## Calculated values of minimum direct gaps: crystals of three elements

Listed here are 16 crystals of three elements together with their minimum direct gaps, as calculated in VASP at the DD-r2SCANH level. The geometries come from an earlier relaxation with r2SCAN. Unlike the other columns, the mean atomic mass is fixed by the formula and was not calculated.

\begin{tabular}{lrr}
\hline
crystal & minimum direct gap (eV) & mean atomic mass (u) \\
\hline
ZrAlAu (half-Heusler) & 0.889 & 105 \\
HfAlAu (half-Heusler) & 1.175 & 134 \\
TiAlAu (half-Heusler) & 1.177 & 91 \\
LiZnSb (half-Heusler) & 1.535 & 65 \\
NaBeBi (P6\_3/mmc) & 1.565 & 80 \\
LiZnAs (half-Heusler) & 1.611 & 49 \\
LuInN2 (I4\_1/amd) & 2.232 & 79 \\
NaBeSb (P6\_3/mmc) & 2.346 & 51 \\
ScInN2 (I4\_1/amd) & 2.800 & 47 \\
Al2CO (P-4m2) & 2.907 & 20 \\
NaBeP (P6\_3/mmc) & 2.975 & 21 \\
HfCdO3 (I4/mcm) & 3.082 & 68 \\
SrBi2O6 (P-31m) & 3.617 & 67 \\
Ca6GeO8 (Fm-3m) & 5.522 & 29 \\
ZrHf3O8 (Cmmm) & 5.770 & 63 \\
ZnBeO2 (I-42d) & 5.780 & 27 \\
\hline
\end{tabular}

The mean atomic mass and the minimum direct gap tend to move in opposite directions across the table. Compare HfCdO3 and LiZnAs: the minimum direct gap is larger for HfCdO3 (3.082 eV as opposed to 1.611 eV), yet the mean atomic mass of HfCdO3 is higher, at 68 u against 49 u.

Another exception is ZrHf3O8, whose minimum direct gap of 5.770 eV is larger than the 2.907 eV of Al2CO, while its mean atomic mass of 63 u is nonetheless higher than that of Al2CO, which is 20 u. For TiAlAu 1.177 eV, ZrAlAu 0.889 eV, HfAlAu 1.175 eV, which differ only in one element taken from successive rows of the same group, the minimum direct gap does not vary monotonically. Crystals that contain oxygen, of which there are 6, have a mean minimum direct gap of 4.446 eV. The rest average 1.831 eV. ZnBeO2 has the largest minimum direct gap in the table, at 5.780 eV, while ZrAlAu has the smallest, at 0.889 eV.